Calculated formation energy, density and mean nearest-neighbour distance of crystals of space group P-3m1 that contain selenium

The following table contains calculated values of the formation energy, density and mean nearest-neighbour distance for 7 crystals of space group P-3m1 that contain selenium. The calculations were carried out in VASP 6.6.1 with PBE. The values of the mean atomic mass follow directly from the chemical formula and are not calculated results.

```
crystal,formation energy (eV/atom),density (g/cm³),mean atomic mass (u),mean nearest-neighbour distance (Å)
CdPb2Te2Se,-0.417,7.6,143,3.09
CdPtSe2,-0.206,7.5,116,2.81
Sn2PbSe3,-0.477,6.6,114,3.04
NiPtSe2,-0.144,9.9,103,2.58
Mg2HgSe3,-0.785,6.0,81,2.79
Al2GaInSe6,-0.538,4.7,71,2.55
Ge3Se2S,-0.204,5.2,68,2.78
```

A larger mean nearest-neighbour distance tends to go with a higher mean atomic mass in this table. An exception is found in Sn2PbSe3 and CdPtSe2: Sn2PbSe3 has the larger mean nearest-neighbour distance of the two (3.04 Å against 2.81 Å), yet its mean atomic mass is lower than that of CdPtSe2 (114 u against 116 u). For CdPtSe2 and Mg2HgSe3, the mean nearest-neighbour distance is almost equal (2.81 Å and 2.79 Å), while the mean atomic mass is clearly not (116 u and 81 u).